Calculated formation energy and band gap for crystals of space group Cm

The table below lists the formation energy and band gap of 8 crystals of space group Cm, calculated with r2SCAN in GPAW.

<table>
<tr><th>crystal</th><th>formation energy (eV/atom)</th><th>band gap (eV)</th></tr>
<tr><td>ZrHfC2</td><td>−1.10</td><td>0.000</td></tr>
<tr><td>HfTiN2</td><td>−1.89</td><td>0.000</td></tr>
<tr><td>AlGa3In2Sb5As</td><td>−0.25</td><td>0.000</td></tr>
<tr><td>Si8Ge3C5</td><td>0.22</td><td>0.000</td></tr>
<tr><td>Si8GeSn3</td><td>0.24</td><td>0.000</td></tr>
<tr><td>ZrHfTi2Si8</td><td>−0.57</td><td>0.000</td></tr>
<tr><td>Si3GeSn6</td><td>0.11</td><td>0.000</td></tr>
<tr><td>Ge11C3</td><td>0.40</td><td>0.000</td></tr>
</table>

Within this set, the formation energy does not follow the band gap in any clear way. The mean formation energy is −1.19 eV/atom over the 3 crystals that contain hafnium and 0.14 eV/atom over the rest.